For 9 point defects in crystals that contain aluminium, the change in volume per atom and distance to the site's neighbours shown below come from calculations with WC, run in Quantum ESPRESSO.

| crystal | crystal structure | defect | change in volume (%) | mean distance to neighbours (Å) |
|---|---|---|---|---|
| NbAl6W | P4/mmm | 8.33% Zn | -0.77 | 2.768 |
| Al5GaAs6 | P3m1 | 20% Si | -0.40 | 2.414 |
| HfAl2 | cubic Laves | 25% Au | 0.35 | 2.614 |
| YAl3 | Cu3Au type | 25% Ca | 0.44 | 3.001 |
| Al3Ir | P6_3/mmc | 25% Pt | 0.51 | 2.687 |
| LaAlO3 | R-3c | 25% Ni | 0.70 | 1.937 |
| AlAs | wurtzite | 25% Ge | 2.14 | 2.478 |
| MgAlGaO4 | R3m | 25% N | 3.36 | 2.039 |
| Al2Cu | I4/mcm | 25% Na | 8.50 | 3.027 |

Al2Cu with 25% Na tops the list for change in volume per atom with 8.50 %, while NbAl6W with 8.33% Zn comes last with -0.77 %. In this table, distance to the site's neighbours and change in volume per atom show no clear relation to each other.